# Computed values for point defects in crystals that contain iron: defect formation energy and maximum atomic spin moment

This table gives 9 point defects in crystals that contain iron and their defect formation energy and maximum atomic spin moment. All values come from LDA calculations run in VASP.

| crystal | crystal structure | defect | defect formation energy (eV) | max. spin moment of an atom (μB) |
|---|---|---|---|---|
| Sr2FeCoO6 | Fm-3m | Sr vacancy, cell of 39 atoms | 8.64 | 2.351 |
| Li2FeNiO4 | I-4m2 | Li vacancy (site 1 of 2), cell of 31 atoms | 3.21 | 2.286 |
| MnFeCoSi | F-43m | Co-on-Si antisite, cell of 32 atoms | 1.95 | 2.199 |
| FeNi3 | Cu3Au type | Fe vacancy, cell of 31 atoms | 1.66 | 2.699 |
| Fe3CoNiPt | P3m1 | Ni vacancy, cell of 35 atoms | 1.34 | 2.579 |
| MnFe | CsCl type | Fe-on-Mn antisite, cell of 32 atoms | 0.04 | 1.936 |
| FeCoNi | Imm2 | B interstitial, cell of 28 atoms | 0.03 | 1.920 |
| Fe3CoB2 | Fmm2 | Fe-on-Co antisite, +1.6% biaxial strain in the (010) plane, cell of 24 atoms | -0.08 | 1.590 |
| Fe4Co3Pd | Im-3m | Co-on-Pd antisite, cell of 32 atoms | -0.97 | 2.627 |

The defect formation energy of the Sr vacancy in Sr2FeCoO6 is 8.64 eV. This is the highest value in the table. The defect formation energy of the Co-on-Pd antisite in Fe4Co3Pd is the lowest, at -0.97 eV. No clear link between the maximum atomic spin moment and the defect formation energy appears in these data.